### Computed minimum direct gap and ionisation energy for single layers

For 16 single layers, the table gives the minimum direct gap and ionisation energy obtained from PW91 calculations in Quantum ESPRESSO 7.5.

| crystal | minimum direct gap (eV) | ionisation energy (eV) |
|---|---|---|
| CaH2O2 | 3.7 | 4.98 |
| PbSb2Te4 | 1.1 | 5.20 |
| InTe | 1.4 | 5.47 |
| Sc2PbTe4 | 1.3 | 5.49 |
| PbBi2Te4 | 1.3 | 5.49 |
| WMoS4 | 1.7 | 5.89 |
| InSe | 1.5 | 6.01 |
| InS | 1.7 | 6.39 |
| AgBiCl4 | 1.8 | 6.48 |
| MgI2 | 4.0 | 6.52 |
| SnS2 | 1.8 | 6.87 |
| MgBr2 | 4.8 | 7.47 |
| KBiCl4 | 2.8 | 7.54 |
| NaBiCl4 | 3.0 | 7.65 |
| CaHgCl4 | 2.6 | 7.79 |
| CaCdCl4 | 4.1 | 8.10 |

In general, a higher ionisation energy goes with a larger minimum direct gap in this table. Compare InS and CaH2O2. Although the ionisation energy of InS is higher (6.39 eV against 4.98 eV), its minimum direct gap (1.7 eV) is smaller than the 3.7 eV of CaH2O2.